In the following table, 9 crystals of space group P-3m1 are compared by their density and formation energy. These values come from calculations with LDA in Quantum ESPRESSO.

| crystal | density (g/cm³) | formation energy (eV/atom) |
|---|---|---|
| Al3CoIr2 | 11.62 | -0.8395 |
| Ge3C | 5.35 | 1.0382 |
| Sn3C | 6.68 | 0.7308 |
| NbBrN | 6.16 | -0.7897 |
| Si3C | 2.50 | 0.8898 |
| Al2PN | 3.60 | -0.4913 |
| In3Pd2 | 9.76 | -0.5267 |
| Al3NiRu2 | 7.65 | -0.7129 |
| Al3Ni2Ru | 6.94 | -0.6658 |

Crystals with a higher density mostly have a lower formation energy, although this is a tendency and not a strict rule. In3Pd2 and NbBrN go against this tendency. In3Pd2 has the higher density of the two (9.76 g/cm³ against 6.16 g/cm³), but its formation energy (-0.5267 eV/atom) is higher than that of NbBrN (-0.7897 eV/atom). Ge3C has the highest formation energy in the table (1.0382 eV/atom), while the lowest formation energy belongs to Al3CoIr2 (-0.8395 eV/atom). The series Si3C 0.8898 eV/atom, Ge3C 1.0382 eV/atom, Sn3C 0.7308 eV/atom changes only one element, which moves down a group of the periodic table. The formation energy does not change in a single direction along it. Taking only the 3 crystals that contain carbon, the mean formation energy comes out as 0.8863 eV/atom, compared with -0.6710 eV/atom for the remaining ones.